# Computed work function, surface energy and mean nearest-neighbour distance of films with (311) faces

All values in the table come from r2SCAN calculations in the unnamed code, and they cover the work function, surface energy and mean nearest-neighbour distance of 11 films with (311) faces.

```json
[
  {"crystal": "Al2Pt(311)", "crystal structure": "antifluorite", "film": "10.7 Å", "work function (eV)": 4.384, "surface energy (J/m²)": 1.9, "mean nearest-neighbour distance (Å)": 2.49},
  {"crystal": "Co3Rh(311)", "crystal structure": "Cu3Au type", "film": "6.5 Å", "work function (eV)": 4.562, "surface energy (J/m²)": 2.5, "mean nearest-neighbour distance (Å)": 2.41},
  {"crystal": "Ni3Si(311)", "crystal structure": "Cu3Au type", "film": "7.3 Å", "work function (eV)": 4.692, "surface energy (J/m²)": 2.5, "mean nearest-neighbour distance (Å)": 2.32},
  {"crystal": "Mg2Si(311)", "crystal structure": "antifluorite", "film": "5.7 Å", "work function (eV)": 4.354, "surface energy (J/m²)": 1.3, "mean nearest-neighbour distance (Å)": 2.53},
  {"crystal": "Mg2Ge(311)", "crystal structure": "antifluorite", "film": "5.8 Å", "work function (eV)": 4.290, "surface energy (J/m²)": 1.3, "mean nearest-neighbour distance (Å)": 2.56},
  {"crystal": "ThB6(311)", "crystal structure": "Pm-3m", "film": "3.7 Å", "work function (eV)": 3.896, "surface energy (J/m²)": 2.3, "mean nearest-neighbour distance (Å)": 1.81},
  {"crystal": "CuAu3(311)", "crystal structure": "Cu3Au type", "film": "3.6 Å", "work function (eV)": 4.832, "surface energy (J/m²)": 1.1, "mean nearest-neighbour distance (Å)": 2.66},
  {"crystal": "Pd3Sn(311)", "crystal structure": "Cu3Au type", "film": "7.2 Å", "work function (eV)": 4.548, "surface energy (J/m²)": 1.5, "mean nearest-neighbour distance (Å)": 2.67},
  {"crystal": "InPt3(311)", "crystal structure": "Cu3Au type", "film": "7.2 Å", "work function (eV)": 4.937, "surface energy (J/m²)": 1.7, "mean nearest-neighbour distance (Å)": 2.72},
  {"crystal": "MnNi3(311)", "crystal structure": "Cu3Au type", "film": "4.2 Å", "work function (eV)": 4.494, "surface energy (J/m²)": 2.5, "mean nearest-neighbour distance (Å)": 2.34},
  {"crystal": "Ni3Ge(311)", "crystal structure": "Cu3Au type", "film": "5.3 Å", "work function (eV)": 4.600, "surface energy (J/m²)": 2.2, "mean nearest-neighbour distance (Å)": 2.37}
]
```

On the whole, the surface energy falls as the mean nearest-neighbour distance rises in this table. InPt3(311) and Mg2Si(311) go the other way. The mean nearest-neighbour distance is 2.72 Å for InPt3(311) and 2.53 Å for Mg2Si(311), so larger for InPt3(311), but the surface energy of InPt3(311) is higher, 1.7 J/m² against 1.3 J/m².

Another case is Co3Rh(311), which has a larger mean nearest-neighbour distance than ThB6(311) (2.41 Å vs. 1.81 Å) and still ends up with a higher surface energy: 2.5 J/m², compared with 2.3 J/m² for ThB6(311). The 3 crystals that contain nickel have a mean surface energy of 2.4 J/m², and the others one of 1.7 J/m².